The table lists the band gap and mean nearest-neighbour distance of 12 crystals of space group Cm that contain bromine. We calculate all values with PBE in VASP.

```
crystal       band gap (eV)  mean nearest-neighbour distance (Å)
Pb4AsTe2Br              0.3                               3.0863
CsRbSnI4Br2             0.7                               3.0137
Cs2SnI3BrCl2            0.7                               2.9753
Rb4P3Br3                2.0                               2.9251
K4P3Br3                 1.9                               2.8251
Ba3SrBr4O2              3.3                               2.7883
Nb3As3I2Br              0.0                               2.6073
Nb3As3IBr2              0.0                               2.5964
ZnCdPBr                 0.0                               2.5934
Cu3I2Br                 0.8                               2.5568
CuAg2TeS3Br             0.9                               2.4106
Cu2BrCl                 0.5                               2.3743
```

Of all the crystals here, Pb4AsTe2Br shows the largest mean nearest-neighbour distance, at 3.0863 Å, while Cu2BrCl shows the smallest mean nearest-neighbour distance, at 2.3743 Å. The mean nearest-neighbour distance does not follow the band gap in any clear way here.